## Density of states near the Fermi level and maximum atomic spin moment for a set of point defects in crystals that contain manganese

The table below lists the density of states near the Fermi level and maximum atomic spin moment of 12 point defects in crystals that contain manganese. All values were calculated with LDA in CP2K 2026.2. We did not relax the structures again. They had already been relaxed with PBEsol.

```
crystal    crystal structure                                                defect  DOS within 0.4 eV of the Fermi level (states/eV per atom)  max. spin moment of an atom (μB)
Mn3Te2Se               P-3m1  Mn vacancy (next to 3 Se and 3 Te), cell of 23 atoms                                                      0.588                               4.4
MnCuSb                 I-4m2                            Pb-doped, cell of 24 atoms                                                      0.343                               4.2
Mn2SO                   R-3m                           O vacancy, cell of 27 atoms                                                      0.590                               4.2
MnTe               NiAs type                      C interstitial, cell of 33 atoms                                                      0.832                               4.0
MnNiSb          half-Heusler                                                25% Ge                                                      0.314                               3.9
MnFeNi6                Fm-3m                            Zn-doped, cell of 32 atoms                                                      0.855                               3.3
MnO2                P4_2/mnm                           O vacancy, cell of 23 atoms                                                      0.321                               3.2
Mg2MnB6                 C2/m                      H interstitial, cell of 28 atoms                                                      0.285                               2.8
MnB2                  P6/mmm                      B interstitial, cell of 25 atoms                                                      0.344                               2.4
MnAlGe                P4/nmm                          Ge vacancy, cell of 23 atoms                                                      0.505                               2.2
Na2Mn2AsP               P4mm                            Sb-doped, cell of 24 atoms                                                      0.603                               2.1
Mn3Ge             Cu3Au type                                                25% Si                                                      1.101                               1.8
```

No clear trend links the maximum atomic spin moment to the density of states near the Fermi level in this table. The maximum atomic spin moment ranges from 1.8 μB for Mn3Ge with 25% Si to 4.4 μB for the Mn vacancy in Mn3Te2Se.